Table of minimum optical phonon frequency and minimum direct gap for elemental crystals

Calculations with PBE in VASP give the minimum optical phonon frequency and minimum direct gap of the 8 elemental crystals listed below.

```
crystal        min. optical phonon at Γ (cm⁻¹)  minimum direct gap (eV)
Te (P3_121)                                 82                      0.2
Ge (P4_32_12)                               49                      0.3
Si (I4/mmm)                                146                      0.4
Si (P4_32_12)                              104                      1.4
Si (I-43m)                                 118                      1.4
S (P3_121)                                  48                      2.6
S (P3_221)                                  48                      2.6
C (I4/mmm)                                 759                      4.7
```

The minimum direct gap ranges from 0.2 eV for Te to 4.7 eV for C. No clear connection between the minimum direct gap and the minimum optical phonon frequency appears among these crystals.